**Distance to the site's neighbours and change in volume per atom of point defects in crystals that contain germanium**

The calculations used GFN1-xTB in tblite and cover 16 point defects in crystals that contain germanium. For each, the table gives the distance to the site's neighbours and change in volume per atom.

| crystal | crystal structure | defect | mean distance to neighbours (Å) | change in volume (%) |
|---|---|---|---|---|
| Si7Ge | R-3m | Sb-doped, +0.8% biaxial strain in the (0001) plane, cell of 32 atoms | 2.74 | 1.35 |
| SiGeSn2 | Pmm2 | 12.5% As | 2.60 | -6.01 |
| Ge3Sn | P-3m1 | Sb-doped, cell of 32 atoms | 2.77 | 0.65 |
| Si2Ge3Sn | I-4m2 | 10% Ga, +1% biaxial strain in the (001) plane | 2.53 | 0.59 |
| Si5GeSn2 | R3m | As-doped, cell of 48 atoms | 2.57 | 0.01 |
| Si2GeSn | P-4m2 | 12.5% Pb, +2.4% biaxial strain in the (001) plane | 2.67 | 0.89 |
| SiGeSn | P3m1 | 25% B | 2.28 | -6.72 |
| Si4Ge7Sn | Cm | 25% P | 2.47 | -1.22 |
| SiGe11 | P3m1 | Sb-doped, cell of 48 atoms | 2.68 | 0.76 |
| Si3Ge | Fmm2 | 4.17% P | 2.42 | -0.77 |
| Si5Ge3 | P3m1 | Al-doped, cell of 32 atoms | 2.48 | 0.63 |
| SiGe7 | P3m1 | As-doped, cell of 32 atoms | 2.57 | 0.27 |
| SiGe2Sn | P-4m2 | P-doped, cell of 32 atoms | 2.48 | -0.74 |
| Ge | P6_3/mmc | 3.12% In | 2.68 | 0.29 |
| Si3Ge5Sn2 | C2 | 6.67% C | 2.11 | -4.63 |
| SiGe6Sn5 | P3m1 | 5.56% Sb | 2.76 | 1.34 |

Across the table, the distance to the site's neighbours spans from 2.11 Å for Si3Ge5Sn2 with 6.67% C up to 2.77 Å for Sb-doped Ge3Sn. In most cases, the crystals with the larger change in volume per atom also have the larger distance to the site's neighbours. The tendency does not hold for Al-doped Si5Ge3 and SiGeSn2 with 12.5% As. Although Al-doped Si5Ge3 has a larger change in volume per atom, 0.63 % compared with -6.01 %, its distance to the site's neighbours of 2.48 Å is smaller than the 2.60 Å of SiGeSn2 with 12.5% As.